### Defect formation energy, maximum shift of a host atom and outward shift of the neighbours of point defects in crystals that contain titanium

For 13 point defects in crystals that contain titanium I have put together the defect formation energy, maximum shift of a host atom and outward shift of the neighbours below. None of these numbers are measured. They come from MACE-MPA-0 calculations run in MACE 0.3.16.

| crystal | crystal structure | defect | defect formation energy (eV) | max. shift of a host atom (Å) | mean outward shift of neighbours (Å) |
|---|---|---|---|---|---|
| ZrTiGe2O8 | Immm | Ti-on-Zr antisite, cell of 48 atoms | 0.537 | 0.1 | −0.106 |
| ZrTiPb2O6 | Imm2 | Ti-on-Zr antisite, cell of 40 atoms | 0.604 | 0.2 | −0.095 |
| TiW | CsCl type | W-on-Ti antisite, cell of 32 atoms | −1.008 | 0.0 | −0.035 |
| TiNbCN | R3m | Ti-on-Nb antisite, cell of 28 atoms | −1.252 | 0.0 | −0.033 |
| TiIrO4 | Cmmm | O vacancy (next to 1 Ir and 2 Ti), cell of 23 atoms | 3.214 | 0.6 | −0.019 |
| TiNbAl5Cu | P4/mmm | Cu vacancy, cell of 31 atoms | 1.348 | 0.0 | −0.003 |
| TiWN | P3m1 | W vacancy, cell of 26 atoms | 1.671 | 0.1 | 0.028 |
| Hf3Ti2NbN6 | Amm2 | Hf vacancy (site 1 of 3), cell of 23 atoms | 3.769 | 0.1 | 0.066 |
| BaTiO3 | P4mm | Ba vacancy, −1% biaxial strain in the (001) plane, cell of 29 atoms | 7.932 | 0.2 | 0.073 |
| TiTaNbC3 | P2/m | Ti vacancy, cell of 23 atoms | 5.944 | 0.1 | 0.074 |
| Ti2CN | R-3m | N vacancy, cell of 27 atoms | 2.754 | 0.1 | 0.097 |
| TiB | Pnma | B vacancy, cell of 31 atoms | 1.233 | 0.1 | 0.144 |
| ZrHf2TiO8 | Pm | O vacancy (next to 2 Hf and 1 Ti), cell of 23 atoms | 4.636 | 0.5 | 0.181 |

There is a tendency for a larger outward shift of the neighbours to go with a higher defect formation energy. It is a tendency, not a strict rule. The tendency does not hold for the B vacancy in TiB and the O vacancy in TiIrO4. Although the B vacancy in TiB has a larger outward shift of the neighbours (0.144 Å against −0.019 Å), its defect formation energy (1.233 eV) is lower than that of the O vacancy in TiIrO4 (3.214 eV). The outward shift of the neighbours is largest for the O vacancy in ZrHf2TiO8 (0.181 Å) and smallest for the Ti-on-Zr antisite in ZrTiGe2O8 (−0.106 Å).